I ran PBE+U calculations in VASP for 13 crystals of space group Imma that contain fluorine, and the table gives the volume per atom, band gap on the k-point mesh and formation energy that came out of them. Zero stands for any gap under 0.1 eV. The mean atomic mass is not a result of the calculations. It follows from the formula.

\begin{tabular}{lrrrr}
\hline
crystal & volume per atom (Å³) & gap on the k-point mesh (eV) & mean atomic mass (u) & formation energy (eV/atom) \\
\hline
Na2AlNiF7 & 12.27 & 5.7 & 24 & -3.19 \\
Na2VZnF7 & 13.51 & 2.5 & 27 & -3.01 \\
Li2MnGaF7 & 12.77 & 3.3 & 25 & -2.97 \\
CsVInF5 & 20.93 & 0.2 & 49 & -2.90 \\
Na2InFeF7 & 14.61 & 2.0 & 32 & -2.85 \\
K2FeNiF7 & 14.86 & 3.6 & 30 & -2.78 \\
CsBeNiF6 & 13.26 & 1.9 & 35 & -2.67 \\
VTl2CoF7 & 16.34 & 2.3 & 59 & -2.58 \\
CrTl2CoF7 & 16.26 & 1.7 & 59 & -2.50 \\
NaFe2AgF7 & 13.94 & 1.4 & 34 & -2.46 \\
KFePdF5 & 16.03 & 0.5 & 37 & -2.35 \\
VFeAu2F7 & 14.84 & 0.5 & 58 & -2.02 \\
InCoCu2F7 & 13.78 & 0.2 & 39 & -2.02 \\
\hline
\end{tabular}

Of all the crystals here, CsVInF5 has the largest volume per atom (20.93 Å³), while Na2AlNiF7 has the smallest (12.27 Å³). A larger volume per atom usually goes with a higher mean atomic mass here. Compare K2FeNiF7 with InCoCu2F7. Although K2FeNiF7 has the larger volume per atom, 14.86 Å³ against 13.78 Å³, its mean atomic mass of 30 u is lower than that of InCoCu2F7, 39 u. I find almost the same volume per atom for CrTl2CoF7 and KFePdF5, 16.26 Å³ against 16.03 Å³, while the mean atomic mass differs clearly: 59 u against 37 u.